This table gives calculated values of the maximum shift of a host atom and defect formation energy for 16 point defects in crystals that contain lanthanum, with every calculation done in MACE at the MACE-MPA-0 level.

```
crystal	crystal structure	defect	max. shift of a host atom (Å)	defect formation energy (eV)
LaCeSb2Te2	P4mm	La-on-Ce antisite, cell of 24 atoms	0.053	-0.388
LaYO3	P3m1	Y-on-La antisite, cell of 30 atoms	0.218	-0.177
NaLaNi4Si2	P-6m2	Na interstitial, cell of 33 atoms	0.494	-0.141
Li6LaYBi4	P2/m	Y-on-Li antisite (site 3 of 4), cell of 24 atoms	0.199	0.150
LaCl3	P6_3/m	O interstitial, cell of 25 atoms	0.862	0.242
LaYSc2O6	R3	O interstitial, cell of 31 atoms	0.285	0.392
LaAgO2	P6_3/mmc	Ag vacancy, cell of 31 atoms	0.168	0.780
La3Al11	Immm	Al vacancy (10-fold site), cell of 27 atoms	0.197	1.012
LaRh3B2	P6/mmm	La vacancy, cell of 35 atoms	0.689	1.452
LaAl3Pd2	P6/mmm	Al vacancy, cell of 35 atoms	0.059	1.730
LaCu7O12	Im-3	O interstitial, cell of 41 atoms	0.514	1.984
LaAs	rock salt	La vacancy, cell of 53 atoms	0.140	2.779
Ba2LaCu3O6	P4/mmm	O vacancy (5-fold site), cell of 23 atoms	0.182	4.130
LaCuO2	R-3m	O vacancy, cell of 31 atoms	0.374	5.207
LaSbTe	P4/nmm	La vacancy, cell of 23 atoms	0.130	5.390
NaLaZr2O6	Imm2	La vacancy, cell of 39 atoms	0.388	10.430
```

Comparing the maximum shift of a host atom with the defect formation energy, no clear relation between the two can be seen for these crystals. Of all the crystals in the table, the O interstitial in LaCl3 has the largest maximum shift of a host atom at 0.862 Å, while the La-on-Ce antisite in LaCeSb2Te2 has the smallest maximum shift of a host atom at 0.053 Å. It is assumed that the defects are neutral, and the energies correspond to exchanging atoms with the pure elements.